Below are 15 films with (010) faces that contain nitrogen with their work function, density of states near the Fermi level and surface energy, each calculated with PBEsol using Quantum ESPRESSO.

| crystal | crystal structure | film | work function (eV) | DOS within 0.2 eV of the Fermi level (states/eV per atom) | surface energy (J/m²) |
|---|---|---|---|---|---|
| Ta2NbN3(010) | Imm2 | 9.0 Å | 4.579 | 0.52 | 3.5 |
| VW2CN2(010) | Amm2 | 4.3 Å | 4.404 | 0.75 | 3.2 |
| Ta2WCN2(010) | Amm2 | 4.4 Å | 4.313 | 0.87 | 3.7 |
| Nb3V2N5(010) | Amm2 | 14.3 Å | 4.036 | 0.38 | 3.4 |
| Ti2CN(010) | C2/m | 4.5 Å | 3.804 | 0.40 | 3.6 |
| TaWN2(010) | Cm | 4.5 Å | 3.794 | 0.31 | 1.6 |
| Ti3CrCN3(010) | Cm | 4.5 Å | 3.772 | 0.54 | 3.0 |
| Ti4CN3(010) | C2/m | 6.0 Å | 3.632 | 0.51 | 3.3 |
| Nb2CrCN2(010) | Imm2 | 4.3 Å | 3.620 | 0.53 | 1.3 |
| ZrHfCN(010) | P2_1/m | 8.1 Å | 3.239 | 0.26 | 3.3 |
| Zr5HfN6(010) | C2/m | 4.8 Å | 3.189 | 0.66 | 3.0 |
| HfTiN2(010) | Pmmn | 4.4 Å | 2.901 | 0.48 | 1.6 |
| Zr2Ti2NbN5(010) | Immm | 4.4 Å | 2.772 | 0.58 | 1.5 |
| Zr4CrN5(010) | Immm | 4.5 Å | 2.738 | 0.43 | 1.4 |
| Zr2HfN3(010) | Immm | 4.5 Å | 2.730 | 0.39 | 1.7 |

As a rule, the work function is larger where the surface energy is higher, with some exceptions. Zr2HfN3(010) runs against this trend. Its surface energy is higher than that of Nb2CrCN2(010) (1.7 J/m² against 1.3 J/m²), yet its work function is smaller (2.730 eV against 3.620 eV). Another exception appears with TaWN2(010) and ZrHfCN(010). Although ZrHfCN(010) has the higher surface energy, 3.3 J/m² compared with 1.6 J/m² for TaWN2(010), its work function of 3.239 eV is smaller than that of TaWN2(010), which is 3.794 eV. Averaged over the 3 crystals that contain chromium, the surface energy is 1.9 J/m². The remaining crystals average 2.8 J/m².